The table lists 14 crystals that contain ruthenium with their mean nearest-neighbour distance, density and formation energy, calculated with AM05 in SIESTA 5.4.2.

```
crystal	structure	mean nearest-neighbour distance (Å)	density (g/cm³)	formation energy (eV/atom)
Ta3AlRu2	P4/mmm	2.73	13.388	-0.23
ZrRu2	P6_3/mmc	2.68	10.120	-0.36
ScRu2	P6_3/mmc	2.66	8.626	-0.34
NbAlRu2	Heusler	2.65	9.301	-0.63
NiRuWMo	Pmm2	2.64	13.335	0.04
AgRu	P4/mmm	2.62	11.596	0.67
AgRhRu2	P3m1	2.61	12.069	0.17
Pd3RuSi2Ge2	Pm	2.46	8.720	-0.54
Ru3Si2	P-6m2	2.42	8.226	-0.14
Ba2TaRuO6	Fm-3m	2.17	8.240	-2.58
TaRuPb2O6	Pmm2	2.12	10.271	-1.68
Sr2HfRuO6	I4/m	2.12	7.163	-2.69
BaCaRu2O6	Imm2	2.08	6.517	-1.86
LiCuRu2O6	R32	1.91	6.205	-1.07
```

The formation energy of AgRu, 0.67 eV/atom, is the highest formation energy in the table. At the other end stands Sr2HfRuO6 with −2.69 eV/atom. The density and the formation energy tend to increase together. TaRuPb2O6 and Ru3Si2 run against this. TaRuPb2O6 has the higher density (10.271 g/cm³ against 8.226 g/cm³), but its formation energy, −1.68 eV/atom, is lower than the −0.14 eV/atom of Ru3Si2.